Values of bulk modulus, volume per atom and shear modulus calculated for crystals that contain boron

For 19 crystals that contain boron, the bulk modulus, volume per atom and shear modulus were calculated with PET-MAD-S 1.6. The calculations were performed with UPET, and the results are collected in the table.

| crystal | structure | bulk modulus (GPa) | volume per atom (Å³) | shear modulus (GPa) |
|---|---|---|---|---|
| NaBCl4 | Cmcm | 11.78 | 23.9 | 4.47 |
| In2BSb2As | Imm2 | 56.26 | 26.2 | 26.34 |
| Al3B5As4N4 | Cm | 73.78 | 13.5 | 34.68 |
| Na2AlBC2 | P-6m2 | 99.37 | 12.4 | 37.75 |
| Al2InBAs4 | Pm | 73.47 | 21.5 | 45.12 |
| GaCu2BS4 | I-4 | 92.67 | 16.3 | 46.60 |
| Al6BAs6P | Imm2 | 74.69 | 21.2 | 46.92 |
| Al3B2As2P3 | R3m | 94.67 | 17.8 | 63.50 |
| CaPdBN | P4/nmm | 121.12 | 13.4 | 64.15 |
| AlGaB2As4 | P-42m | 90.71 | 18.0 | 66.49 |
| GaIn2B3P3N3 | P31m | 144.90 | 13.1 | 74.43 |
| SnPbB12 | P4/mmm | 158.93 | 10.4 | 80.39 |
| W3Mo3B2P2 | Amm2 | 273.70 | 12.8 | 87.24 |
| B6P5N | P31m | 185.35 | 10.6 | 174.45 |
| NbVBC | P3m1 | 255.34 | 10.5 | 175.82 |
| WMoB4 | R3m | 254.92 | 9.1 | 189.49 |
| WMoB4 | P-3m1 | 261.64 | 9.1 | 193.88 |
| B3PN2 | Imm2 | 254.70 | 7.7 | 231.33 |
| B8PN7 | Pm | 321.87 | 6.6 | 312.16 |

The volume per atom is largest for In2BSb2As (26.2 Å³) and smallest for B8PN7 (6.6 Å³). The volumes per atom and bulk moduli in the table are broadly anticorrelated: crystals with a larger volume per atom mostly show a lower bulk modulus. Counter to this tendency, the bulk modulus of W3Mo3B2P2 (273.70 GPa) is higher than that of SnPbB12 (158.93 GPa), even though the volume per atom of W3Mo3B2P2 is larger (12.8 Å³ vs 10.4 Å³).